### Computed values for films with (110) faces: ionisation energy and electron affinity

For 9 films with (110) faces, the ionisation energy and electron affinity were calculated with LDA, using Quantum ESPRESSO 7.5, and are collected in the table below. These calculations use structures that had already been relaxed with PBE.

| crystal | crystal structure | film | ionisation energy (eV) | electron affinity (eV) |
|---|---|---|---|---|
| LaH3(110) | Fm-3m | 7.9 Å | 3.13 | 2.221 |
| HfC(110) | zinc blende | 10.7 Å | 3.49 | 3.357 |
| YScN2(110) | P4/mmm | 7.1 Å | 3.50 | 3.418 |
| ZnTe(110) | zinc blende | 13.1 Å | 5.40 | 4.021 |
| CdTe(110) | zinc blende | 11.7 Å | 5.46 | 4.384 |
| AlB2P3(110) | Cmc2_1 | 5.2 Å | 5.66 | 4.792 |
| CdSe(110) | – | 9 Å, Se at the surface | 5.93 | 4.760 |
| NbNO(110) | I4_1md | 7.0 Å | 6.63 | 4.858 |
| TaAlO4(110) | C2/m | 3.6 Å | 7.65 | 3.567 |

No crystal in the table has an ionisation energy above that of TaAlO4(110), which is 7.65 eV, and none has one below that of LaH3(110), which is 3.13 eV. As a tendency, a larger electron affinity goes with a higher ionisation energy. A few crystals may depart from it. Compare AlB2P3(110) with TaAlO4(110): the electron affinity is larger for AlB2P3(110) (4.792 eV) than for TaAlO4(110) (3.567 eV), while the ionisation energy of AlB2P3(110) (5.66 eV) is lower than that of TaAlO4(110) (7.65 eV). This is an exception to the tendency.